### The formation energy, mean nearest-neighbour distance and maximum zone-centre phonon frequency without LO shift of crystals that contain tellurium

The table below lists the formation energy, mean nearest-neighbour distance and maximum zone-centre phonon frequency without LO shift of 12 crystals that contain tellurium, all calculated with MACE-MPA-0 in MACE 0.3.16.

| crystal | formation energy (eV/atom) | mean nearest-neighbour distance (Å) | max. phonon at Γ, no LO shift (cm⁻¹) |
|---|---|---|---|
| LaCeTeO2 (I4mm) | −3.03 | 2.60 | 378.0 |
| BaTiTeO2 (I4mm) | −2.14 | 2.36 | 436.8 |
| LiTaTeO6 (Imma) | −2.00 | 2.02 | 861.5 |
| In2TeO2 (I4/mmm) | −1.03 | 2.43 | 505.5 |
| LiTi2Te4 (spinel) | −0.75 | 2.70 | 362.5 |
| Zn2CdTe3 (Cmc2_1) | −0.49 | 2.72 | 166.3 |
| Zn2GaCuTe4 (I-42m) | −0.40 | 2.64 | 185.3 |
| ScGaIn2Te6 (P-6m2) | −0.37 | 2.87 | 275.1 |
| Pb4Te2SeS (P3m1) | −0.37 | 2.99 | 220.6 |
| Sn5Te2SeS2 (I4mm) | −0.34 | 2.87 | 219.4 |
| Hg6TeSe4S (P3m1) | −0.18 | 2.70 | 220.8 |
| Ag2GePbTe4 (Ama2) | −0.14 | 2.74 | 196.8 |

Of all the crystals here, Ag2GePbTe4 has the highest formation energy (−0.14 eV/atom) and LaCeTeO2 the lowest (−3.03 eV/atom). Here mean nearest-neighbour distance and formation energy go hand in hand. Where the mean nearest-neighbour distance is larger, the formation energy is usually higher too. Pb4Te2SeS and Ag2GePbTe4 go against this trend. Pb4Te2SeS has the larger mean nearest-neighbour distance (2.99 Å against 2.74 Å), yet its formation energy is lower, at −0.37 eV/atom against −0.14 eV/atom. The same thing happens with ScGaIn2Te6 and Hg6TeSe4S. With 2.87 Å, ScGaIn2Te6 has the larger mean nearest-neighbour distance of the two (Hg6TeSe4S has 2.70 Å), and still its formation energy is lower, at −0.37 eV/atom against −0.18 eV/atom for Hg6TeSe4S. The 4 crystals that contain oxygen have a mean formation energy of −2.05 eV/atom, compared with −0.38 eV/atom for the rest.